**Results for films that contain sulfur: band gap, surface energy, electron affinity and ionisation energy**

We calculated the band gap, surface energy, electron affinity and ionisation energy of 15 films that contain sulfur with r2SCAN. The runs were done in VASP. The table below collects the results.

```
crystal             crystal structure    film  band gap (eV)  surface energy (J/m²)  electron affinity (eV)  ionisation energy (eV)
CuSbS2(100)                      Pnma  12.0 Å           0.30                    0.5                   4.806                   5.106
MgHg2S3(11-20)                   P3m1   8.2 Å           1.68                    0.3                   4.429                   6.108
OsS2(001)                        Pa-3   5.6 Å           0.90                    1.5                   4.149                   5.047
Cd3Hg2Se2S3(11-20)                R3m   4.3 Å           1.93                    0.3                   3.938                   5.867
Ga4CdSb4S(11-20)                  R3m   4.3 Å           1.44                    0.4                   3.726                   5.170
MgCd2S3(100)                   Pmn2_1   6.1 Å           2.65                    0.6                   3.610                   6.257
Zn3SeS2(11-20)                   P3m1   7.7 Å           2.80                    0.5                   3.400                   6.198
Zn2SeS(11-20)                    P3m1   9.7 Å           2.73                    0.4                   3.391                   6.124
MgCdS2(11-20)                    P3m1   6.1 Å           3.06                    0.6                   3.371                   6.426
GaInTeS2(010)                    Imm2   7.5 Å           2.27                    0.4                   3.104                   5.378
NaS(11-20)                   P6_3/mmc   8.9 Å           1.79                    0.5                   2.398                   4.191
MgS(10-10)                   wurtzite   3.5 Å           4.25                    0.5                   2.369                   6.617
Ca3SeS2(11-20)                  P-6m2   8.0 Å           2.71                    0.8                   2.111                   4.824
Li2S(11-20)                  P6_3/mmc   3.9 Å           3.51                    0.5                   1.357                   4.870
CsLiS(11-20)                 P6_3/mmc   8.5 Å           2.61                    0.3                   1.167                   3.779
```

At 4.25 eV, MgS(10-10) shows the largest band gap of the set. CuSbS2(100) shows the smallest, with 0.30 eV. In most cases, the crystals with a larger electron affinity have a smaller band gap. An exception appears for MgCdS2(11-20) and CsLiS(11-20). Their electron affinities are 3.371 eV and 1.167 eV, so the electron affinity of MgCdS2(11-20) is larger. Their band gaps are 3.06 eV and 2.61 eV, so the band gap of MgCdS2(11-20) is larger. NaS(11-20) and MgS(10-10) have nearly the same electron affinity, at 2.398 eV and 2.369 eV. Their band gaps differ clearly, at 1.79 eV and 4.25 eV.